# Computed effective electron mass, effective hole mass and minimum direct gap of crystals of three elements

What you see in the table are the effective electron mass, effective hole mass and minimum direct gap of 6 crystals of three elements, calculated with revPBE+D3(BJ) using Quantum ESPRESSO 7.5. One thing to keep in mind is that the structures were relaxed with PBEsol before these calculations were done. Keep in mind that the mean atomic mass comes from the formula, not from the calculations.

| crystal | mean atomic mass (u) | electron mass (mₑ) | hole mass (mₑ) | minimum direct gap (eV) |
|---|---|---|---|---|
| GaAl3N4 (P3m1) | 25.8 | 0.3 | 0.7 | 3.417 |
| GaAlN2 (P3m1) | 31.2 | 0.3 | 0.6 | 2.853 |
| Ga2CS (R3m) | 45.9 | 0.3 | 0.3 | 1.234 |
| Ga2AsP (Pmn2_1) | 61.3 | 0.2 | 0.2 | 0.985 |
| AlGa2As3 (I-4m2) | 65.2 | 0.1 | 0.1 | 0.917 |
| Ca3SbN (Pm-3m) | 51.2 | 0.2 | 0.2 | 0.384 |

If you sort by effective hole mass, the mean atomic mass tends to drop as you go along. It is a tendency, not a strict rule. Group the crystals into those that contain nitrogen, 3 of them, and the others. The mean effective hole mass is 0.5 mₑ for the first group and 0.2 mₑ for the second. Of all the crystals here, GaAl3N4 has the largest effective hole mass, at 0.7 mₑ, and AlGa2As3 has the smallest, at 0.1 mₑ.